The following data cover 6 crystals of the CdI2 type. For each, the table gives the volume per atom, lattice parameter c and shear modulus, calculated with LDA in VASP 6.6.1.

| crystal | volume per atom (Å³) | c (Å) | shear modulus (GPa) |
|---|---|---|---|
| HfSe2 | 23.31 | 5.9940 | 27.95 |
| Al2Cd | 17.67 | 7.3101 | 15.30 |
| BeCl2 | 16.46 | 5.5958 | 17.65 |
| TiMo2 | 15.00 | 2.7518 | 75.15 |
| MnNi2 | 10.00 | 5.9514 | 122.20 |
| MnFe2 | 9.78 | 5.8772 | 178.42 |

Among these crystals the volume per atom is largest for HfSe2 and smallest for MnFe2, with values of 23.31 Å³ and 9.78 Å³. The shear modulus and the volume per atom tend to run in opposite directions here. Where the shear modulus is higher, the volume per atom is mostly smaller. Compare HfSe2 with Al2Cd: the shear modulus of HfSe2 is higher (27.95 GPa against 15.30 GPa), while its volume per atom is larger (23.31 Å³ against 17.67 Å³). This runs against the tendency.